The table below lists the calculated minimum direct gaps of 11 crystals that contain oxygen, obtained with PW91 in GPAW. Before these calculations, all structures were relaxed with a different method, PBEsol. Mean atomic masses need no calculation of this kind, since they follow from the formula.

\begin{tabular}{lrr}
\hline
crystal & mean atomic mass (u) & minimum direct gap (eV) \\
\hline
WTeO6 (P4/mbm) & 50.9 & 0.504 \\
InCuO2 (P6\_3/mmc) & 52.6 & 0.781 \\
BaTi2PbO6 (Amm2) & 53.6 & 1.806 \\
BaSrHfPbO6 (P4\_2/mmc) & 70.7 & 1.850 \\
SnSiO4 (Cmmm) & 35.1 & 1.906 \\
BiVO4 (I4\_1/amd) & 54.0 & 2.460 \\
TiO2 (I4\_1/amd) & 26.6 & 2.477 \\
SnPbO3 (cubic perovskite) & 74.8 & 2.563 \\
LuScO3 (R3m) & 53.6 & 3.324 \\
TiO2 (Pnma) & 26.6 & 3.347 \\
Y3ScO6 (R3) & 40.8 & 4.752 \\
\hline
\end{tabular}

Of all entries, Y3ScO6 shows the largest minimum direct gap (4.752 eV), while WTeO6 shows the smallest (0.504 eV). Within this table, mean atomic mass and minimum direct gap show no clear relation.